Films that contain iron: calculated mean nearest-neighbour distance and surface energy

The mean nearest-neighbour distance and surface energy shown here for 12 films that contain iron were not measured but calculated, with MEAM as implemented in LAMMPS 22 Jul 2025.

```
crystal          crystal structure    film  mean nearest-neighbour distance (Å)  surface energy (J/m²)
FeCo(100)                     Cmmm   8.3 Å                                 2.41                   2.45
FePt(101)                   P4/mmm   8.7 Å                                 2.60                   2.32
FeNi(010)                   P4/mmm   3.6 Å                                 2.43                   2.11
FeCo8Ni3(10-10)              P-31m   7.4 Å                                 2.40                   2.11
FePt3(111)              Cu3Au type   6.7 Å                                 2.71                   2.11
FeNi2(001)                  I4/mmm  15.9 Å                                 2.47                   2.09
FeCo3(111)              Cu3Au type   4.0 Å                                 2.40                   2.09
MnFe2(0001)              CdI2 type   9.7 Å                                 2.42                   2.08
MnFeNi2(100)                 I-4m2   7.1 Å                                 2.48                   2.03
Fe3CoNi2(110)                 Pmmm   6.2 Å                                 2.45                   2.01
MnFe2Co(110)                  P4mm   4.0 Å                                 2.42                   1.93
FeNi3(111)              Cu3Au type   8.1 Å                                 2.48                   1.92
```

No clear relation between the surface energy and the mean nearest-neighbour distance was evident in this table. The highest surface energy in the table was found for FeCo(100) (2.45 J/m²), the lowest for FeNi3(111) (1.92 J/m²).